**Calculated formation energy and volume per atom of crystals that contain aluminium**

The table below lists the formation energy and volume per atom of 7 crystals that contain aluminium, as calculated with PBE in VASP. No calculation is needed for the mean atomic mass, which is determined by the formula of each crystal.

| crystal | structure | formation energy (eV/atom) | mean atomic mass (u) | volume per atom (Å³) |
|---|---|---|---|---|
| TiAl5 | P-3m1 | −0.08 | 30.5 | 16.6 |
| AlInO3 | I4/mcm | −2.10 | 38.0 | 10.3 |
| CrAl3Fe2 | R32 | −0.13 | 40.8 | 12.9 |
| HoMnAl3Si | Pmma | −0.42 | 54.8 | 16.9 |
| TiAl3Ru2 | Pmmm | −0.52 | 55.2 | 14.4 |
| Ta3Al2FeC | Fd-3m | −0.54 | 95.0 | 13.9 |
| AlIn2Sb2As | C2/m | 0.03 | 95.8 | 27.1 |

Of the crystals listed, AlIn2Sb2As has the largest volume per atom (27.1 Å³), while AlInO3 has the smallest volume per atom (10.3 Å³). Crystals with a higher formation energy are generally found to have a larger volume per atom as well, although the trend is not followed in every case. The trend does not hold for CrAl3Fe2 and TiAl3Ru2: although CrAl3Fe2 has the higher formation energy of the two (−0.13 eV/atom against −0.52 eV/atom), its volume per atom of 12.9 Å³ is smaller than the 14.4 Å³ of TiAl3Ru2.

It is known that PBE tends to give slightly larger volumes than measured. The densities are correspondingly slightly too low.